## Results on density, minimum optical phonon frequency, volume per atom and formation energy for crystals of space group P6/mmm

For 11 crystals of space group P6/mmm, the density, minimum optical phonon frequency, volume per atom and formation energy have been calculated with PBEsol, using VASP. The results are collected in the table below.

<table>
<tr><th>crystal</th><th>density (g/cm³)</th><th>min. optical phonon at Γ (cm⁻¹)</th><th>volume per atom (Å³)</th><th>formation energy (eV/atom)</th></tr>
<tr><td>ThCu2</td><td>10.70</td><td>127.8</td><td>18.583</td><td>−0.18</td></tr>
<tr><td>VB2</td><td>5.23</td><td>485.1</td><td>7.676</td><td>−0.80</td></tr>
<tr><td>RbK3Se2</td><td>2.51</td><td>−49.6</td><td>39.840</td><td>−0.81</td></tr>
<tr><td>NiSn</td><td>8.76</td><td>81.8</td><td>16.820</td><td>−0.28</td></tr>
<tr><td>NbB2</td><td>6.97</td><td>434.4</td><td>9.092</td><td>−0.79</td></tr>
<tr><td>KBi4IO6</td><td>6.01</td><td>−74.8</td><td>25.268</td><td>−1.16</td></tr>
<tr><td>SrCu5</td><td>7.29</td><td>84.1</td><td>15.388</td><td>−0.04</td></tr>
<tr><td>KAl4IO6</td><td>2.54</td><td>−82.3</td><td>20.115</td><td>−2.28</td></tr>
<tr><td>LiAg2</td><td>7.28</td><td>−57.4</td><td>16.925</td><td>−0.06</td></tr>
<tr><td>LiZnC12</td><td>2.19</td><td>39.4</td><td>11.707</td><td>0.06</td></tr>
<tr><td>TaB2</td><td>12.39</td><td>413.0</td><td>9.051</td><td>−0.70</td></tr>
</table>

Of the crystals in the table, VB2 has the highest minimum optical phonon frequency, at 485.1 cm⁻¹, and KAl4IO6 the lowest, at −82.3 cm⁻¹. On the whole, minimum optical phonon frequency and volume per atom move in opposite directions across the table, although individual crystals depart from this. ThCu2 and LiZnC12 form an exception: the higher minimum optical phonon frequency belongs to ThCu2 (127.8 cm⁻¹, compared with 39.4 cm⁻¹), whereas its volume per atom (18.583 Å³) is larger than that of LiZnC12 (11.707 Å³).

Where a phonon frequency in the table is listed as negative, the frequency is in fact imaginary. This means that the crystal is not stable in the structure considered.